## Worked example on crystals of space group Pm that contain nitrogen: band gap, formation energy and effective electron mass

In the table, 6 crystals of space group Pm that contain nitrogen appear with their band gap, formation energy and effective electron mass. Each value was calculated with LDA in SIESTA.

```
crystal,band gap (eV),formation energy (eV/atom),electron mass (mₑ)
Nb3Al2GaN8,0.4,-1.26,0.89
Sc2ZnSnN4,0.9,-1.25,0.20
ScZnAlSnN4,1.0,-1.14,0.20
Nb3AlGa2N8,0.4,-1.12,0.88
Al3GaIn4N8,1.0,-0.92,0.17
AlGa3In4N8,0.7,-0.69,0.11
```

- Reading down the column, we found the largest effective electron mass for Nb3Al2GaN8 (0.89 mₑ) and the smallest effective electron mass for AlGa3In4N8 (0.11 mₑ).
- On the whole, the formation energy was lower where the effective electron mass was larger.
- One exception was Nb3AlGa2N8. Its effective electron mass of 0.88 mₑ was larger than the 0.20 mₑ of Sc2ZnSnN4, but its formation energy of -1.12 eV/atom was higher than the -1.25 eV/atom of Sc2ZnSnN4.

Calculations with LDA usually give band gaps that are smaller than those found by measurement.